Films with (010) faces, calculated band gap, electron affinity and ionisation energy

The table lists the band gap, electron affinity and ionisation energy of 14 films with (010) faces. All values were calculated with LDA in CP2K. Before these calculations, the geometries were relaxed with PBE.

| crystal | crystal structure | film | band gap (eV) | electron affinity (eV) | ionisation energy (eV) |
|---|---|---|---|---|---|
| LaYO3(010) | P2_1/m | 3.8 Å | 3.13 | 1.817 | 5.0 |
| Na2S(010) | Pnma | 4.3 Å | 1.60 | 1.851 | 3.4 |
| ZrO2(010) | P2_1/c | 10.5 Å | 2.15 | 1.854 | 4.0 |
| ScHO2(010) | Pnma | 8.1 Å | 3.83 | 2.116 | 6.0 |
| ScGaN2(010) | Pmmn | 4.5 Å | 1.76 | 2.754 | 4.5 |
| ZrTiPb2O6(010) | Amm2 | 12.0 Å | 2.33 | 3.340 | 5.7 |
| Cs2Rb2Se3S3(010) | Cm | 15.9 Å | 0.85 | 3.596 | 4.4 |
| Si3Ge3Sn2C2(010) | Cm | 3.8 Å | 0.80 | 4.121 | 4.9 |
| MgZnO2(010) | Cm | 8.3 Å | 1.91 | 4.142 | 6.1 |
| Si2GeC(010) | Cm | 3.4 Å | 0.82 | 4.162 | 5.0 |
| Na2Bi2TeS3(010) | Cm | 6.3 Å | 0.36 | 4.399 | 4.8 |
| Cd3TeSeS(010) | Cm | 8.8 Å | 1.35 | 4.444 | 5.8 |
| CdSn2Te2Se(010) | P2_1/m | 6.6 Å | 0.45 | 4.666 | 5.1 |
| TiSiO4(010) | Cmmm | 6.4 Å | 1.28 | 6.939 | 8.2 |

A larger band gap usually goes with a smaller electron affinity in this table. ZrTiPb2O6(010) goes against this. Its band gap is larger than that of Na2S(010) (2.33 eV against 1.60 eV). Yet its electron affinity is larger (3.340 eV against 1.851 eV). One more exception concerns Cd3TeSeS(010) and Si3Ge3Sn2C2(010). The band gap is 1.35 eV for Cd3TeSeS(010) and 0.80 eV for Si3Ge3Sn2C2(010), so it is larger for Cd3TeSeS(010). The electron affinity is 4.444 eV for Cd3TeSeS(010) and 4.121 eV for Si3Ge3Sn2C2(010). So Cd3TeSeS(010) has the larger electron affinity here as well. The band gap spans from 0.36 eV for Na2Bi2TeS3(010) to 3.83 eV for ScHO2(010).